# The effective hole mass, shear modulus and mean nearest-neighbour distance of crystals that contain aluminium

For 10 crystals that contain aluminium, we calculated the effective hole mass, shear modulus and mean nearest-neighbour distance with LDA, using the unnamed code, and gathered the results in the table.

| crystal | structure | hole mass (mₑ) | shear modulus (GPa) | mean nearest-neighbour distance (Å) |
|---|---|---|---|---|
| Sc2AlInN4 | Pmmm | 0.400 | 153.60 | 2.13 |
| AlGa2N3 | P3m1 | 0.636 | 116.58 | 1.90 |
| AlInO3 | R3c | 2.536 | 108.04 | 1.92 |
| AlGa2InO6 | R3 | 1.607 | 100.29 | 1.91 |
| Sc2AlInO6 | R3 | 1.769 | 93.66 | 1.96 |
| NbAlSiGeO8 | I-4m2 | 2.265 | 73.39 | 1.72 |
| AlGa3SbP3 | Pmm2 | 0.200 | 45.73 | 2.39 |
| Al3AsP2 | P3m1 | 0.309 | 45.15 | 2.37 |
| AlGa3SbAs3 | Pmm2 | 0.084 | 40.36 | 2.46 |
| ScAlGa2Se6 | R3 | 0.789 | 26.84 | 2.50 |

Look down the table and a trend appears: crystals whose mean nearest-neighbour distance is larger usually have a shear modulus that is lower. The trend does not hold for Sc2AlInN4 and NbAlSiGeO8. With 2.13 Å against 1.72 Å, Sc2AlInN4 is the one whose mean nearest-neighbour distance is larger, but its shear modulus is higher (153.60 GPa against 73.39 GPa). Of all the crystals here, Sc2AlInN4 has the highest shear modulus (153.60 GPa) and ScAlGa2Se6 the lowest (26.84 GPa). On average, the shear modulus is 113.90 GPa for the 4 crystals that contain indium and 58.01 GPa for the others.